The values in the table are not measured but calculated: mean nearest-neighbour distance, density of states near the Fermi level and formation energy for 9 crystals that contain niobium, obtained with SOGGA in VASP 6.6.1. The mean atomic mass is taken from the formula, not computed in the calculations.

```
crystal           mean nearest-neighbour distance (Å)  mean atomic mass (u)  DOS within 0.2 eV of the Fermi level (states/eV per atom)  formation energy (eV/atom)
TaNb3 (Fm-3m)                                   2.828                 114.9                                                      1.419                        0.00
Nb3W (Fm-3m)                                    2.794                 115.6                                                      1.049                       -0.03
Nb3Mo (Fm-3m)                                   2.788                  93.7                                                      1.043                       -0.06
NbSi (Cmcm)                                     2.489                  60.5                                                      0.547                       -0.72
NbAl6Mo (P4/mmm)                                2.685                  43.8                                                      0.494                       -0.34
Nb4CN2 (I-4m2)                                  2.146                  58.8                                                      0.460                       -1.01
TiNbCN (P4mm)                                   2.149                  41.7                                                      0.379                       -1.20
ZrNb2CN2 (Imm2)                                 2.192                  52.8                                                      0.326                       -1.26
Nb3B2 (P4/mbm)                                  2.217                  60.1                                                      0.280                       -0.74
```

Looking down the density of states near the Fermi level column, the largest value belongs to TaNb3 (1.419 states/eV per atom) and the smallest to Nb3B2 (0.280 states/eV per atom). Crystals with a higher formation energy mostly have a higher density of states near the Fermi level as well. Not every pair follows this. Although Nb3B2 has a higher formation energy than TiNbCN (-0.74 eV/atom against -1.20 eV/atom), its density of states near the Fermi level is lower (0.280 states/eV per atom against 0.379 states/eV per atom). If we separate the 3 crystals that contain carbon from the rest, the mean density of states near the Fermi level is 0.388 states/eV per atom for the first group and 0.805 states/eV per atom for the second.